We ran PBEsol in VASP 6.6.1 on 16 crystals that contain strontium. What came out is the shear modulus and minimum optical phonon frequency you see in the table.

| crystal | shear modulus (GPa) | min. optical phonon at Γ (cm⁻¹) |
|---|---|---|
| SrPb (Cmcm) | 18.1 | 36.7 |
| BaSrHgAs2 (P3m1) | 18.2 | 56.3 |
| BaSrCdAs2 (P3m1) | 18.8 | 53.4 |
| SrCaH4 (Pmc2_1) | 30.0 | 95.5 |
| Sr2AuP (Heusler) | 30.6 | 74.5 |
| Sr2AgAuO4 (C2/m) | 33.4 | 67.2 |
| SrCu5 (P6/mmm) | 36.4 | 84.1 |
| SrSc2TiO6 (Imm2) | 51.2 | 104.0 |
| SrAgO2 (P4/mmm) | 53.2 | 94.2 |
| K2SrSb2O7 (I4/mmm) | 54.5 | 93.8 |
| SrPt2 (cubic Laves) | 59.4 | 84.5 |
| BaSrZrTiO6 (Pmm2) | 85.8 | 72.3 |
| Sr2HfTiO6 (I4/m) | 86.4 | −26.5 |
| SrZr2PbO6 (Cmmm) | 88.3 | −86.2 |
| SrSn2PbO6 (P4/mmm) | 89.9 | −90.4 |
| BaSrHfGeO6 (F-43m) | 108.1 | 77.9 |

In this set of crystals, the minimum optical phonon frequency and the shear modulus don't show a clear connection. The table lists phonon frequencies. A negative number in it is really an imaginary frequency. And an imaginary frequency means the structure isn't stable in this form.